VASP 6.6.1 calculations at the r2SCAN+D4 level supplied the formation energy and density of the 10 crystals of three elements collected here.

<table>
<tr><th>crystal</th><th>structure</th><th>formation energy (eV/atom)</th><th>density (g/cm³)</th></tr>
<tr><td>K4BrCl3</td><td>Im-3m</td><td>−2.16</td><td>2.57</td></tr>
<tr><td>Al4As3P</td><td>Amm2</td><td>−0.64</td><td>3.43</td></tr>
<tr><td>Al2TeSe</td><td>P6_3mc</td><td>−0.60</td><td>3.82</td></tr>
<tr><td>Ga2SeS</td><td>P-6m2</td><td>−0.74</td><td>4.50</td></tr>
<tr><td>NaInBr4</td><td>P3m1</td><td>−1.09</td><td>4.59</td></tr>
<tr><td>AgInTe2</td><td>P-4m2</td><td>−0.34</td><td>5.91</td></tr>
<tr><td>AgTeSe2</td><td>I4/mmm</td><td>−0.01</td><td>7.06</td></tr>
<tr><td>AgTe2Se</td><td>I4/mmm</td><td>−0.02</td><td>7.20</td></tr>
<tr><td>Bi3SbTe6</td><td>Pm</td><td>−0.24</td><td>7.23</td></tr>
<tr><td>Au2ICl</td><td>P4mm</td><td>−0.02</td><td>8.86</td></tr>
</table>

Of all the crystals listed, Au2ICl has the highest density (8.86 g/cm³) and K4BrCl3 the lowest density (2.57 g/cm³). A higher density generally goes with a higher formation energy here, although individual crystals may not follow it. One pair that goes against it is NaInBr4 and Al4As3P. Although NaInBr4 has the higher density, 4.59 g/cm³ compared with 3.43 g/cm³, its formation energy of −1.09 eV/atom is lower than the −0.64 eV/atom of Al4As3P.